**Density and volume per atom of crystals that contain molybdenum**

The table lists density and volume per atom for 15 crystals that contain molybdenum, calculated with GFN1-xTB in tblite 0.8.0. The mean atomic mass is not a result of the calculations, but follows directly from the chemical formula.

| crystal | structure | density (g/cm³) | mean atomic mass (u) | volume per atom (Å³) |
|---|---|---|---|---|
| W3MoSe7S | P3m1 | 9.08 | 102.7 | 18.779 |
| TiNbMo2S8 | P3m1 | 4.75 | 49.1 | 17.167 |
| NbMo2S6 | Cm | 5.21 | 53.0 | 16.903 |
| WMoSe2S2 | Pm | 7.63 | 83.6 | 18.205 |
| MoSe2 | R3m | 6.96 | 84.6 | 20.187 |
| NbMo3Se2S6 | P3m1 | 5.70 | 60.9 | 17.754 |
| W3MoSeS7 | P3m1 | 7.61 | 79.2 | 17.297 |
| W3MoS8 | Cm | 7.35 | 75.3 | 17.026 |
| NbMo3Se2S6 | Pm | 5.73 | 60.9 | 17.651 |
| TiV2MoN4 | P3m1 | 7.06 | 37.7 | 8.867 |
| NbMo3Se8 | P-6m2 | 7.23 | 84.4 | 19.379 |
| Mo6SbS8 | R-3 | 5.72 | 63.6 | 18.456 |
| TiV2MoN4 | P-3m1 | 6.96 | 37.7 | 9.004 |
| TiMoSe2S2 | P-6m2 | 5.46 | 61.0 | 18.557 |
| W2Mo2Se7S | P3m1 | 8.32 | 95.4 | 19.038 |

The largest volume per atom in the table belongs to MoSe2 (20.187 Å³), the smallest to TiV2MoN4 (P3m1) (8.867 Å³). Crystals with a larger volume per atom tend to have a higher mean atomic mass as well, though not in every case.

A departure from this pattern is seen for NbMo3Se2S6 (P3m1) and W3MoS8. Their volumes per atom are 17.754 Å³ and 17.026 Å³, so NbMo3Se2S6 (P3m1) has the larger volume per atom, but the mean atomic masses are 60.9 u and 75.3 u, so the mean atomic mass of NbMo3Se2S6 (P3m1) is lower. With volumes per atom of 17.167 Å³ and 17.297 Å³, TiNbMo2S8 and W3MoSeS7 are almost alike in this respect, but the mean atomic mass is 49.1 u for TiNbMo2S8 and 79.2 u for W3MoSeS7. Of the crystals in the table, 4 contain titanium. Their mean volume per atom is 13.399 Å³, against 18.243 Å³ for the others.